## Elastic constant C11 and transverse speed of sound across crystals that contain selenium

9 crystals that contain selenium listed. Their elastic constant C11 and transverse speed of sound were calculated with SevenNet-l3i5, run in SevenNet.

| crystal | C11 (GPa) | transverse speed of sound (km/s) |
|---|---|---|
| CaCuSe2 (P4/mmm) | 113.71 | 1.7 |
| CdSe (rock salt) | 102.64 | 2.0 |
| MgAl2Se4 (spinel) | 80.22 | 2.5 |
| Zn6Te4SeS (P3) | 73.20 | 1.9 |
| MgZnSe2 (P6_3mc) | 71.29 | 2.0 |
| MgHg2SeS2 (P3m1) | 69.84 | 1.6 |
| Cd5HgSe3S3 (P3m1) | 69.04 | 1.6 |
| Hg2SeS (P3m1) | 61.99 | 1.3 |
| Na3CaBiSe4 (P-43m) | 40.57 | 1.4 |

Elastic constant C11 and transverse speed of sound tend to rise together here. There are exceptions. CaCuSe2 is an exception with respect to MgZnSe2. Its elastic constant C11 is higher (113.71 GPa against 71.29 GPa), but its transverse speed of sound is lower (1.7 km/s against 2.0 km/s). For elastic constant C11, CaCuSe2 is at the top with 113.71 GPa and Na3CaBiSe4 at the bottom with 40.57 GPa. A calculation like this does not prove a crystal can be made. Some entries here are paper crystals only.